**Calculated shear modulus, Poisson's ratio and volume per atom of crystals that contain germanium**

We report here the shear modulus, Poisson's ratio and volume per atom of 9 crystals that contain germanium, each calculated with PBEsol in VASP 6.6.1.

| crystal | structure | shear modulus (GPa) | Poisson's ratio | volume per atom (Å³) |
|---|---|---|---|---|
| Cd2SiGeAs4 | I-4 | 30.5 | 0.294 | 24.4 |
| Si2GeSnO8 | Cmm2 | 146.4 | 0.252 | 9.3 |
| MgGeO3 | R-3 | 99.8 | 0.264 | 9.8 |
| Si2GeSnO8 | C2/m | 146.2 | 0.256 | 9.3 |
| NbGe | rock salt | 58.2 | 0.335 | 17.6 |
| Zr2SiGeO8 | I-4m2 | 92.2 | 0.310 | 11.3 |
| GeSn | P3m1 | 24.2 | 0.292 | 28.6 |
| SiGeSn2O8 | I-4 | 57.6 | 0.368 | 10.1 |
| SrGe2 | CdI2 type | 29.8 | 0.256 | 24.7 |

With few exceptions, the shear modulus is lower where the volume per atom is larger. One departure from this trend involves NbGe and SiGeSn2O8: although the volume per atom of NbGe is larger (17.6 Å³ versus 10.1 Å³), its shear modulus, 58.2 GPa, is higher than that of SiGeSn2O8, 57.6 GPa. Of the crystals in the table, 5 contain oxygen. Their mean volume per atom is 10.0 Å³, whereas that of the others is 23.8 Å³.